**Densities of states near the Fermi level in crystals of three elements**

This table covers 12 crystals of three elements. Its columns hold the densities of states near the Fermi level, which we obtain from r2SCAN calculations in Quantum ESPRESSO 7.5. All structures here are relaxed beforehand with PBE. The mean atomic mass does not come from the calculations. It follows from the formula.

```
crystal  structure  DOS within 0.2 eV of the Fermi level (states/eV per atom)  mean atomic mass (u)
ZrVW          Imma                                                       1.18                108.67
MgHg2N2     I4/mcm                                                       0.63                 90.70
NbAlRu2     P4/mmm                                                       0.27                 80.51
ZrWN2        P-3m1                                                       0.28                 75.77
Al3NiPt       P3m1                                                       0.20                 66.94
NiPdSi       P-62m                                                       0.23                 64.40
Zr3HfN4       Cmmm                                                       0.33                 63.52
ScRuP        P-62m                                                       0.30                 59.00
TiMoSi2     Pmc2_1                                                       0.71                 50.00
VWO4          Cmmm                                                       0.31                 49.80
ZrTiN2        R-3m                                                       0.39                 41.78
LiAgF3         R3c                                                       0.50                 34.36
```

In this table, the mean atomic mass and the density of states near the Fermi level show no clear relation. The density of states near the Fermi level is highest for ZrVW and lowest for Al3NiPt: 1.18 states/eV per atom against 0.20 states/eV per atom. Compare TiMoSi2 and VWO4. Their mean atomic mass nearly matches (50.00 u, 49.80 u), while the density of states near the Fermi level clearly differs (0.71 states/eV per atom, 0.31 states/eV per atom).